Table of mean nearest-neighbour distance, formation energy and density for crystals that contain germanium

I have now computed mean nearest-neighbour distance, formation energy and density for 13 crystals that contain germanium with r2SCAN, running VASP, and the results are collected in the following table.

\begin{tabular}{lrrrr}
\hline
crystal & structure & mean nearest-neighbour distance (Å) & formation energy (eV/atom) & density (g/cm³) \\
\hline
Hf2Ge & I4/mcm & 2.758 & -0.724 & 12.46 \\
PdPtSiGe & Pc & 2.447 & -0.515 & 10.67 \\
LuPdGe & P6\_3mc & 2.665 & -0.945 & 10.34 \\
Ru2SiGe & P-3m1 & 2.514 & -0.420 & 9.65 \\
ZrCo6Ge6 & P6/mmm & 2.428 & -0.213 & 8.70 \\
Ti2WSi3Ge3 & C2 & 2.583 & -0.320 & 7.36 \\
Zr3WSi5Ge3 & P2 & 2.633 & -0.371 & 6.95 \\
GeSb2Te4 & R-3m & 3.004 & 0.041 & 6.57 \\
GeC & R3m & 1.977 & 0.312 & 5.89 \\
GeSn4Te3S2 & I4mm & 2.795 & -0.221 & 5.70 \\
NaGe5 & P-42\_1m & 2.541 & 0.042 & 5.18 \\
TiGe & P-3m1 & 2.504 & 0.108 & 4.91 \\
Si5Ge5SnC & Pm & 2.251 & 0.206 & 4.33 \\
\hline
\end{tabular}

Broadly, a crystal with a higher formation energy has a lower density in these results. The trend fails for ZrCo6Ge6 and Zr3WSi5Ge3. ZrCo6Ge6 leads in formation energy, -0.213 eV/atom to -0.371 eV/atom, and yet its density of 8.70 g/cm³ is higher than the 6.95 g/cm³ of Zr3WSi5Ge3. I find the highest formation energy for GeC, at 0.312 eV/atom, and the lowest formation energy for LuPdGe, at -0.945 eV/atom. Some of these crystals exist only on paper, and calculations of this kind cannot show whether each of them can be made.